The following table holds 6 crystals that contain sulfur. For each of them the volume per atom and band gap were calculated with PBE+D3(BJ), and the program used was the unnamed code. Keep in mind that PBE+D3(BJ) tends to give band gaps below those found in measurements.

| crystal | structure | volume per atom (Å³) | band gap (eV) |
|---|---|---|---|
| Ta2W2Se7S | P3m1 | 20.251 | 0.00 |
| In8Se5S3 | Pm | 28.405 | 0.52 |
| W2Se3S | P-6m2 | 19.212 | 0.53 |
| WMo3Se6S2 | Cm | 19.200 | 0.72 |
| PtS2 | CdI2 type | 17.268 | 0.00 |
| HfS2 | Pa-3 | 20.282 | 0.46 |

Knowing the volume per atom of a crystal in this table tells us little about its band gap. The volume per atom hardly differs between Ta2W2Se7S (20.251 Å³) and HfS2 (20.282 Å³). Their band gaps, however, are quite different, 0.00 eV against 0.46 eV.